The table lists the gap between filled and empty levels, defect formation energy and maximum atomic spin moment of 11 point defects in crystals that contain manganese, calculated with PBE in CP2K 2026.2.

\begin{tabular}{lrrrrr}
\hline
crystal & crystal structure & defect & gap between filled and empty levels (eV) & defect formation energy (eV) & max. spin moment of an atom (μB) \\
\hline
MnF2 & P4\_2/mnm & F vacancy, cell of 23 atoms & 0.22 & 1.677 & 5.129 \\
MgMnF4 & Cmmm & Mg-on-Mn antisite, cell of 24 atoms & 2.64 & -2.907 & 4.926 \\
MnAs2O6 & P-31m & Mn interstitial, cell of 28 atoms & 0.00 & 1.623 & 4.863 \\
Na4Li2MnCl8 & I4/mmm & Na-on-Li antisite, cell of 30 atoms & 2.67 & -0.123 & 4.826 \\
K2MnPI & Ima2 & P-on-Mn antisite, cell of 30 atoms & 0.52 & 0.047 & 4.730 \\
MnO & R-3m & Li interstitial, cell of 29 atoms & 0.00 & 2.191 & 4.673 \\
MnGa2S4 & I-4 & Mn-on-Ga antisite (site 1 of 2), cell of 35 atoms & 0.00 & 0.886 & 4.662 \\
MnS & I-4m2 & C interstitial, +2\% biaxial strain in the (001) plane, cell of 33 atoms & 0.00 & 4.111 & 4.614 \\
Sc2MnSe4 & spinel & Sc vacancy, cell of 27 atoms & 0.00 & 6.265 & 4.523 \\
SrMn2O4 & I4\_1/a & Sr vacancy, cell of 27 atoms & 0.61 & 7.438 & 3.716 \\
Nb2MnCoSb2 & R3m & Nb vacancy (10-fold site), cell of 23 atoms & 0.00 & 2.021 & 2.247 \\
\hline
\end{tabular}

Among these crystals, the defect formation energy reached its maximum of 7.438 eV for the Sr vacancy in SrMn2O4 and its minimum of -2.907 eV for the Mg-on-Mn antisite in MgMnF4. A tendency was seen for the defect formation energy to be lower in crystals with a larger maximum atomic spin moment. Compared with the Na-on-Li antisite in Na4Li2MnCl8, the F vacancy in MnF2 had a larger maximum atomic spin moment (5.129 μB against 4.826 μB) but a higher defect formation energy (1.677 eV against -0.123 eV), contrary to the trend. For the Mg-on-Mn antisite in MgMnF4 and the Mn interstitial in MnAs2O6, the maximum atomic spin moment was almost equal, 4.926 μB versus 4.863 μB, while the defect formation energy was -2.907 eV for the Mg-on-Mn antisite in MgMnF4 and 1.623 eV for the Mn interstitial in MnAs2O6.

The defects were treated as neutral. Their energies were taken relative to the pure elements as the reservoir for added or removed atoms.